## Crystals that contain titanium and their Debye temperature, volume per atom and Young's modulus

The table below lists the Debye temperature, volume per atom and Young's modulus of 21 crystals that contain titanium, all calculated at the MACE-MPA-0 level with MACE 0.3.16.

| crystal | structure | elastic Debye temperature (K) | volume per atom (Å³) | Young's modulus (GPa) |
|---|---|---|---|---|
| Ti2NbN3 | Cmmm | 700.74 | 10.018 | 339.6 |
| TiTaNb2O8 | Pmmm | 499.59 | 11.897 | 197.2 |
| TiTaNb2Ru4 | Amm2 | 356.68 | 15.767 | 206.9 |
| Sr2HfTiO6 | Amm2 | 497.61 | 13.438 | 197.4 |
| Ti2Co3PtIr2 | C2/m | 425.25 | 13.500 | 312.7 |
| Ti3Pb2O8 | C2/m | 335.90 | 14.116 | 97.7 |
| Sr2TiNbO6 | Fm-3m | 580.37 | 12.954 | 227.8 |
| TiMnSb2 | P-3m1 | 275.19 | 21.084 | 90.0 |
| TiNbRu2 | Heusler | 307.52 | 15.276 | 133.2 |
| TiNbCN | I-4m2 | 782.57 | 10.431 | 444.0 |
| Ti2InCu | I4/mmm | 324.44 | 16.982 | 110.8 |
| TiNbSi2Ge2 | C2 | 564.31 | 15.300 | 275.3 |
| TiSi2Ge4SnO16 | Pmm2 | 757.49 | 9.728 | 326.6 |
| Sr2HfTiO6 | P4/mmm | 562.45 | 13.275 | 252.8 |
| TiO2 | Pbca | 650.56 | 11.075 | 199.3 |
| Ti2Mo2CN3 | Imm2 | 647.91 | 10.047 | 327.8 |
| Ti2Co5Ir | Amm2 | 390.65 | 12.285 | 190.9 |
| SmTiSO2 | P4/mmm | 403.91 | 14.842 | 138.9 |
| Ti3CN2 | P-3m1 | 940.56 | 9.755 | 471.3 |
| TiTaSiC | P4/mmm | 481.34 | 13.620 | 249.4 |
| Ba4ZrHf2TiO12 | P4/mmm | 494.47 | 14.561 | 235.7 |

A larger volume per atom tends to go with a lower Debye temperature in this table. Compare TiNbSi2Ge2 with Ti2Co5Ir. With 15.300 Å³ against 12.285 Å³, TiNbSi2Ge2 has a larger volume per atom, yet its Debye temperature of 564.31 K is higher than the 390.65 K of Ti2Co5Ir. Averaged over the 4 crystals that contain nitrogen, the volume per atom is 10.063 Å³, compared with 14.100 Å³ for the others. No crystal in the table exceeds TiMnSb2 in volume per atom (21.084 Å³), and none falls below TiSi2Ge4SnO16 (9.728 Å³).